The following values of maximum atomic spin moments were calculated for 9 crystals that contain cobalt with vdW-DF, using SIESTA 5.4.2. The calculations used structures previously relaxed with PBE. Unlike the other columns, the mean atomic mass follows directly from the formula.

| crystal | structure | mean atomic mass (u) | max. spin moment of an atom (μB) |
|---|---|---|---|
| Al2CoIr | P4/mmm | 76.28 | 0.30 |
| Mn3CoNi4 | Cmmm | 57.31 | 3.38 |
| FeCoPt | I4mm | 103.29 | 2.82 |
| Co2Au4Pd3Sb3 | P3m1 | 132.52 | 1.98 |
| Co5Ir | Amm2 | 81.15 | 1.72 |
| Fe2CoNiB4 | Pm | 34.07 | 0.89 |
| FeCo2WP2 | Pmc2_1 | 69.92 | 2.03 |
| Fe2Co2NiPt | Amm2 | 80.55 | 2.82 |
| Mn2CoPd | P-6m2 | 68.81 | 3.58 |

Of the crystals listed, Mn2CoPd has the largest maximum atomic spin moment (3.58 μB) and Al2CoIr the smallest maximum atomic spin moment (0.30 μB). The mean atomic mass varies without clear dependence on the maximum atomic spin moment in this table. Whether every crystal listed here can be synthesized is not shown by calculations of this kind. Some are known only as hypothetical structures.